# Table of mean nearest-neighbour distance, Young's modulus and bulk modulus: crystals that contain germanium

Below are the mean nearest-neighbour distance, Young's modulus and bulk modulus for 13 crystals that contain germanium. All values are my own calculations, done with MACE-MPA-0 in MACE.

```
crystal,structure,mean nearest-neighbour distance (Å),Young's modulus (GPa),bulk modulus (GPa)
Si7GeC8,P3m1,1.91,371.2,210
HfTaSi2Ge2,C2,2.65,263.2,172
Hf3Si2GeSn2O16,Pmm2,1.90,262.8,205
SiGe7Sn2C10,C2,2.00,250.3,180
Al2Co9Ge,P4/mmm,2.51,147.7,170
Ni3Pt3Si2Ge,Pm,2.36,116.4,179
Li4Zn2SiGeO8,Pm,1.82,115.8,87
Sc2GeSnO7,Cm,1.89,115.1,117
Ba3GeO4,Pm-3m,2.71,91.8,74
MnPtGe,P4_2/mmc,2.62,68.8,121
Mg2SiGeAs4,I-4,2.46,59.2,61
CdCu2GeSe2S2,C2,2.37,58.2,59
GeSe4C,Cc,2.12,17.2,13
```

I get the largest mean nearest-neighbour distance for Ba3GeO4, at 2.71 Å, and the smallest mean nearest-neighbour distance for Li4Zn2SiGeO8, at 1.82 Å. I see no clear relation between mean nearest-neighbour distance and bulk modulus in this table. Ni3Pt3Si2Ge and CdCu2GeSe2S2 have nearly the same mean nearest-neighbour distance (2.36 Å and 2.37 Å) but clearly different bulk moduli: 179 GPa and 59 GPa.